### Crystals of space group P1 that contain phosphorus: density, lattice parameter b, formation energy and lattice parameter c

The table lists 6 crystals of space group P1 that contain phosphorus together with their density, lattice parameter b, formation energy and lattice parameter c, as calculated with PBE in Quantum ESPRESSO.

```
crystal      density (g/cm³)  b (Å)  formation energy (eV/atom)  c (Å)
Al7Sb3AsP3               3.5  7.130                     -0.3841   9.23
Al7Sb2As2P3              3.3  7.055                     -0.4328   9.12
Al7SbAs3P3               3.2  6.975                     -0.4885   9.01
TaNbP2                   8.7  6.185                     -1.0007   7.47
Al2In4As5P               4.7  7.326                     -0.3243   7.33
Ga6AsP4N                 4.5  6.582                     -0.3285   6.59
```

Where the formation energy is higher, the lattice parameter b is usually larger too. The trend does not hold for Ga6AsP4N compared with Al7Sb2As2P3. With -0.3285 eV/atom against -0.4328 eV/atom, Ga6AsP4N has the higher formation energy, but its lattice parameter b of 6.582 Å is smaller than that of Al7Sb2As2P3, which is 7.055 Å. Al2In4As5P comes out on top for lattice parameter b with 7.326 Å, while TaNbP2 sits at the bottom with 6.185 Å. For the 3 crystals that contain antimony, the lattice parameter b comes to 7.053 Å on average, against 6.698 Å for the remaining ones.